**Calculated volume per atom and minimum direct gap of crystals of four elements**

For 19 crystals of four elements, we collect here the volume per atom and minimum direct gap as calculated with PBE using CP2K 2026.2. As a rule, volumes from PBE come out a little larger than measured, which makes the densities a little too low. It is worth keeping in mind that such calculations say nothing about whether every one of these crystals can be made. Some are known only on paper.

```
crystal             volume per atom (Å³)  minimum direct gap (eV)
BaZrO2F2 (R3m)                      15.4                      4.1
BaSrZr2O6 (Amm2)                    15.0                      3.5
KNaZn2F6 (Fm-3m)                    13.8                      3.4
Zr2HfSiO8 (C222)                    12.9                      3.3
LaNbGe2O6 (Amm2)                    17.8                      3.2
Ca2ScNbO6 (I4/m)                    12.7                      3.2
Mg4ZrGeO8 (C2/m)                    11.7                      2.6
LiZr2BiO6 (P4/mmm)                  14.2                      2.4
HfSn2Pb3O9 (Cmmm)                   14.3                      2.3
Na2ZrMoO6 (R3)                      12.6                      2.0
Zn4Si3GeP8 (P-4)                    19.7                      1.4
SiGe2SnS5 (Cm)                      22.8                      1.1
K6InAuS4 (R-3)                      35.0                      0.9
CaGaGeH (P3m1)                      18.2                      0.7
ZrHfSi2Se8 (I-4m2)                  25.2                      0.7
Hg2Pb2Te3Se (Cm)                    36.6                      0.6
BaZrPb2O7 (Imma)                    15.3                      0.6
Ga5InAs4P2 (Pm)                     23.8                      0.2
BaCdBiF (P4/nmm)                    28.5                      0.2
```

The largest volume per atom in the table belongs to Hg2Pb2Te3Se (36.6 Å³), and the smallest to Mg4ZrGeO8 (11.7 Å³). There is a general trend for the minimum direct gap to be smaller where the volume per atom is larger. Still, there are departures from the trend, such as BaZrO2F2 and Na2ZrMoO6. Here BaZrO2F2 has the larger volume per atom, at 15.4 Å³ against 12.6 Å³, while its minimum direct gap is larger, at 4.1 eV against 2.0 eV. On average, the volume per atom comes to 14.2 Å³ for the 10 crystals that contain oxygen and to 24.8 Å³ for the others. A close match in volume per atom does not guarantee a similar minimum direct gap. For BaZrO2F2 and BaZrPb2O7, the volume per atom is 15.4 Å³ and 15.3 Å³, while the minimum direct gap is 4.1 eV and 0.6 eV.